Current results on minimum direct gaps for crystals that contain oxygen

In this round I calculated minimum direct gaps for 11 crystals that contain oxygen using VASP with B3LYP, and I list the values here. The crystal structures used here had already been relaxed with PBE before I ran these calculations. Mean atomic masses follow from the formulas alone. They are not output of the calculations.

| crystal | structure | minimum direct gap (eV) | mean atomic mass (u) |
|---|---|---|---|
| TiSiO4 | F-43m | 6.1 | 23.32 |
| Na2SO | P31m | 3.3 | 23.51 |
| ZnO | zinc blende | 2.7 | 40.69 |
| La2YAlO6 | Pm | 5.2 | 48.97 |
| Ba2TiSnO6 | Amm2 | 4.1 | 53.72 |
| Hf3TiO8 | I-42m | 5.4 | 59.28 |
| PbZrO3 | cubic perovskite | 4.0 | 69.28 |
| HfO2 | I4_1/amd | 6.6 | 70.16 |
| LaBeSbO | P4/nmm | 1.7 | 71.42 |
| ZrHfPb2O6 | P4/mmm | 4.0 | 78.01 |
| Hf2N2O | Cmc2_1 | 4.9 | 80.20 |

Of the crystals in the table, HfO2 has the largest minimum direct gap (6.6 eV) and LaBeSbO the smallest minimum direct gap (1.7 eV). I see no clear relation between mean atomic mass and minimum direct gap in this table. The 4 crystals that contain hafnium have a mean minimum direct gap of 5.2 eV, while the others average 3.9 eV.